## Crystals of space group P-4m2: shear modulus, lattice parameter a, elastic constant C11 and basal-plane lattice thermal conductivity at 300 K

The shear modulus, lattice parameter a, elastic constant C11 and basal-plane lattice thermal conductivity at 300 K shown here for 12 crystals of space group P-4m2 are calculated values. UPET 0.3.1 was used, with PET-OMAD-S as the method.

| crystal | shear modulus (GPa) | a (Å) | C11 (GPa) | basal-plane lattice thermal conductivity at 300 K (W/(m K)) |
|---|---|---|---|---|
| GaAlN2 | 106.7 | 3.142 | 362.6 | 144.2 |
| ScAlN2 | 61.5 | 3.260 | 288.5 | 109.2 |
| ScInN2 | 43.1 | 3.483 | 219.2 | 65.7 |
| ZnBeS2 | 45.8 | 3.586 | 151.6 | 34.5 |
| AlGa2InP4 | 38.1 | 3.921 | 134.5 | 33.3 |
| Mg3HgS4 | 16.7 | 4.050 | 84.6 | 4.5 |
| Cd3HgS4 | 16.1 | 4.132 | 87.3 | 3.2 |
| GaInAs2 | 29.2 | 4.147 | 103.5 | 16.2 |
| Al3InSb2As2 | 28.8 | 4.253 | 99.2 | 20.0 |
| MgZnTe2 | 16.1 | 4.401 | 66.8 | 11.4 |
| HgZnTe2 | 16.5 | 4.438 | 71.1 | 1.8 |
| InAlSb2 | 24.1 | 4.472 | 84.7 | 13.9 |

For GaAlN2, a basal-plane lattice thermal conductivity at 300 K of 144.2 W/(m K) is calculated, which is the highest in the table. The lowest basal-plane lattice thermal conductivity at 300 K is that of HgZnTe2, 1.8 W/(m K). In general, the shear modulus is higher where the basal-plane lattice thermal conductivity at 300 K is higher.

An exception is found for MgZnTe2 and HgZnTe2: the basal-plane lattice thermal conductivity at 300 K of MgZnTe2 is higher (11.4 W/(m K) against 1.8 W/(m K)), yet its shear modulus is lower (16.1 GPa against 16.5 GPa). Among the listed crystals, 3 contain nitrogen. Their mean basal-plane lattice thermal conductivity at 300 K is 106.4 W/(m K), against 15.4 W/(m K) for the others.